Volumes per atom of crystals that contain yttrium

For this exercise I calculated the volumes per atom of 7 crystals that contain yttrium with MACE-MPA-0, running MACE 0.3.16, and collected the results in the table below. Only the mean atomic mass is not a calculated result here. The formula determines it.

```
crystal	structure	mean atomic mass (u)	volume per atom (Å³)
YZrHf2	P-6m2	134	24.66
TbYAl4	P6/mmm	59	20.86
LaY3Al4O12	Im-3m	35	10.46
YRe2SiC	Cmcm	100	15.69
YVAs2	P4/mmm	72	21.04
LuYZr2Hf4	Pmm2	145	24.39
KYO2	R-3m	40	16.63
```

I see a tendency for volume per atom and mean atomic mass to go up together, with some exceptions. Among the exceptions I count TbYAl4 and YRe2SiC. Here the crystal with the larger volume per atom, TbYAl4 (20.86 Å³ against 15.69 Å³), has the lower mean atomic mass (59 u against 100 u). Of all entries, YZrHf2 has the largest volume per atom, at 24.66 Å³, and LaY3Al4O12 the smallest, at 10.46 Å³.